8 crystals that contain copper, formation energy and volume per atom. All values calculated with PBE in SIESTA.

```
crystal,formation energy (eV/atom),volume per atom (Å³)
NaZn2CuH6 (Fm-3m),0.277,9.34
Ta2CuRu (I4/mmm),-0.060,15.55
Al3Co3CuPt (P4mm),-0.490,12.24
Ba2LaCu3O7 (Pmmm),-1.941,14.25
AlCu (P4/mmm),-0.134,13.64
TaCo2Cu (P4/mmm),-0.120,12.45
Ni4CuAgBi2 (Pm),0.237,16.51
NiCuIrMo (Pmmm),0.097,13.28
```

Volume per atom ranges from 9.34 Å³ for NaZn2CuH6 to 16.51 Å³ for Ni4CuAgBi2. In this table, volume per atom does not follow formation energy in any clear way.